The bulk modulus, volume per atom and shear modulus of 8 crystals that contain palladium were determined by PET-OMat-S calculations in UPET 0.3.1 and are presented below. Unlike the other columns, the mean atomic mass is determined by the formula alone and not by the calculations.

| crystal | structure | bulk modulus (GPa) | volume per atom (Å³) | shear modulus (GPa) | mean atomic mass (u) |
|---|---|---|---|---|---|
| NiPdTe2Se2 | P2/m | 52.66 | 22.09 | 23 | 96.4 |
| InNiPdSb | Pmn2_1 | 90.14 | 18.66 | 30 | 100.4 |
| Pd3PtSi3Ge | Cc | 143.60 | 15.55 | 56 | 83.9 |
| HfNiPd2Si4 | Pm | 134.80 | 15.15 | 42 | 70.3 |
| NiPd2PtSi3Ge | Pm | 145.74 | 14.82 | 55 | 77.9 |
| CoNiPdRuSi8 | R3m | 146.95 | 14.34 | 35 | 45.8 |
| FePdPt2 | Pmmm | 74.03 | 14.22 | 92 | 138.1 |
| FeNiPdPt | Pmmm | 141.45 | 13.59 | 84 | 104.0 |

The volume per atom ranges from 13.59 Å³ for FeNiPdPt to 22.09 Å³ for NiPdTe2Se2. With some exceptions, the crystals with a higher shear modulus show a smaller volume per atom.

A counterexample is given by Pd3PtSi3Ge and CoNiPdRuSi8. With a shear modulus of 56 GPa, Pd3PtSi3Ge exceeds CoNiPdRuSi8 (35 GPa) in this respect, but its volume per atom, 15.55 Å³, is larger than the 14.34 Å³ found for CoNiPdRuSi8. Crystals that contain platinum, 4 in number, show a mean volume per atom of 14.54 Å³, whereas the others show a mean of 17.56 Å³.